Here we compare 19 crystals that contain sulfur. For each one the table gives the bulk modulus, shear modulus and mean nearest-neighbour distance. The values come from PET-OMAD-S calculations in UPET 0.3.1.

```
crystal        structure  bulk modulus (GPa)  shear modulus (GPa)  mean nearest-neighbour distance (Å)
TiS            NiAs type                 138                  106                               2.4475
SiGe3S8             R-3m                  61                   43                               2.3532
W2MoS8O             Cmmm                  79                   39                               2.2677
LaYS2             P4/mmm                  96                   34                               2.8221
Y3PbS4             Pm-3m                  85                   29                               2.7887
Zn3TeS2            I-4m2                  65                   28                               2.3913
GaCuS2              P3m1                  77                   26                               2.2277
MgZn2CdS4          I-42m                  66                   24                               2.3709
Pb6Te3Se2S          C2/m                  46                   22                               3.0527
Zn4Cd6TeSe3S6         P1                  59                   21                               2.4364
Zn3HgTe2S2          P3m1                  53                   19                               2.4553
Cs2TaBiS6          Fm-3m                  49                   18                               2.6857
HgSnTeS             Pmm2                  32                   17                               2.7091
ZnCd3TeSe2S         Amm2                  50                   17                               2.5530
Hg4TeS3            P-43m                  52                   14                               2.5934
LiAgS               Pnma                  22                   12                               2.3991
K3NaAg8S6             Cm                  35                   10                               2.6237
CsKS              P4/nmm                  18                    7                               3.1977
Na2MgSnSe3S           Cm                  29                    6                               2.5472
```

- The table shows a trend. The shear modulus is usually higher in crystals whose bulk modulus is higher.
- SiGe3S8 has a bulk modulus of 61 GPa and a shear modulus of 43 GPa. Y3PbS4 has a higher bulk modulus, 85 GPa. Its shear modulus, 29 GPa, is nonetheless lower. This pair goes against the trend.
- We see the same break with Hg4TeS3 and Pb6Te3Se2S. For Hg4TeS3, the bulk modulus is 52 GPa and the shear modulus is 14 GPa. For Pb6Te3Se2S, the bulk modulus is 46 GPa and the shear modulus is 22 GPa. So Hg4TeS3 has the higher bulk modulus, yet its shear modulus is lower.